**Data set: mean nearest-neighbour distance and surface energy of films with (10-10) faces**

The data set covers 12 films with (10-10) faces. Their mean nearest-neighbour distance and surface energy are computed values, from PET-OMat-S calculations run in UPET 0.3.1.

```
crystal	crystal structure	film	mean nearest-neighbour distance (Å)	surface energy (J/m²)
GeSn(10-10)	NiAs type	17.8 Å	2.904	0.4
AlSb(10-10)	wurtzite	7.5 Å	2.647	0.5
CoSn(10-10)	P6/mmm	12.1 Å	2.563	1.1
ZnCo(10-10)	NiAs type	6.8 Å	2.457	1.1
NiPd(10-10)	R-3m	4.6 Å	2.458	1.7
CoPt(10-10)	R-3m	4.6 Å	2.453	2.0
ZrMn2(10-10)	P6_3/mmc	8.4 Å	2.559	2.1
CoRh(10-10)	R-3m	5.3 Å	2.486	2.2
Co(10-10)	P6_3/mmc	6.5 Å	2.439	2.3
RuMoP(10-10)	P-62m	15.7 Å	2.352	2.5
Co3Mo(10-10)	P6_3/mmc	4.4 Å	2.435	2.7
CrFe2(10-10)	P-3m1	6.9 Å	2.380	2.9
```

There is a broad tendency for a higher surface energy to go with a smaller mean nearest-neighbour distance. One counter-example is ZrMn2(10-10), whose surface energy of 2.1 J/m² is higher than the 1.1 J/m² of ZnCo(10-10). Even so, its mean nearest-neighbour distance is larger, at 2.559 Å compared with 2.457 Å. The values of mean nearest-neighbour distance span from 2.352 Å (RuMoP(10-10)) up to 2.904 Å (GeSn(10-10)).